Crystals of two elements, with calculated density of states near the Fermi level, Fermi velocity and maximum zone-centre phonon frequency without LO shift

Calculations with WC in GPAW gave the density of states near the Fermi level, Fermi velocity and maximum zone-centre phonon frequency without LO shift of 7 crystals of two elements, which are collected in the table.

| crystal | DOS within 0.2 eV of the Fermi level (states/eV per atom) | mean Fermi velocity (×10⁵ m/s) | max. phonon at Γ, no LO shift (cm⁻¹) |
|---|---|---|---|
| TaB2 (P6/mmm) | 0.34 | 8.716 | 802.57 |
| Na3Au (Fm-3m) | 0.29 | 8.009 | 166.28 |
| TiN (rock salt) | 0.41 | 7.197 | 531.19 |
| VB2 (P6/mmm) | 0.40 | 4.947 | 931.68 |
| GaRu (CsCl type) | 0.90 | 4.822 | 218.42 |
| ZrZn3 (Cu3Au type) | 0.66 | 4.210 | 222.37 |
| CrSi2 (fluorite) | 0.89 | 3.869 | 320.60 |

The maximum zone-centre phonon frequency without LO shift ranges from 166.28 cm⁻¹ for Na3Au to 931.68 cm⁻¹ for VB2. The maximum zone-centre phonon frequency without LO shift does not follow the density of states near the Fermi level in any evident way here.